We calculated the maximum shift of a host atom, density of states near the Fermi level and outward shift of the neighbours of 9 tungsten vacancies with PBE, using GPAW 26.7.0. The table shows the results.

| crystal | crystal structure | defect | max. shift of a host atom (Å) | DOS within 0.4 eV of the Fermi level (states/eV per atom) | mean outward shift of neighbours (Å) |
|---|---|---|---|---|---|
| W3MoSi8 | P2/m | W vacancy (site 2 of 2), cell of 23 atoms | 0.083 | 0.122 | -0.060 |
| W2MoSi6 | Fmmm | W vacancy, cell of 26 atoms | 0.043 | 0.168 | -0.028 |
| Hf3WC4 | R-3m | W vacancy, cell of 31 atoms | 0.086 | 0.244 | 0.073 |
| WC | WC type | W vacancy, −3% biaxial strain in the (0001) plane, cell of 35 atoms | 0.089 | 0.247 | 0.076 |
| WGe2 | I4/mmm | W vacancy, cell of 26 atoms | 0.032 | 0.252 | -0.019 |
| W2Mo3C5 | P-6m2 | W vacancy, cell of 39 atoms | 0.109 | 0.254 | 0.086 |
| WTe2 | – | W vacancy, sheet, cell of 35 atoms | 0.385 | 0.324 | -0.029 |
| WSiC2 | P6_3mc | W vacancy, cell of 31 atoms | 0.475 | 0.356 | 0.166 |
| AlWBi | I4mm | W vacancy, cell of 26 atoms | 0.138 | 0.368 | 0.014 |

The density of states near the Fermi level of the W vacancy in AlWBi, 0.368 states/eV per atom, is the highest value in the table, and that of the W vacancy in W3MoSi8, 0.122 states/eV per atom, is the lowest. Crystals with a larger maximum shift of a host atom mostly have a higher density of states near the Fermi level as well. An exception is the W vacancy in W3MoSi8, whose maximum shift of a host atom of 0.083 Å is larger than that of the W vacancy in WGe2 (0.032 Å), while its density of states near the Fermi level, 0.122 states/eV per atom, is lower than that of the W vacancy in WGe2, 0.252 states/eV per atom. Grouping the crystals shows that the 3 which contain molybdenum reach a mean density of states near the Fermi level of 0.181 states/eV per atom, against 0.298 states/eV per atom for the others.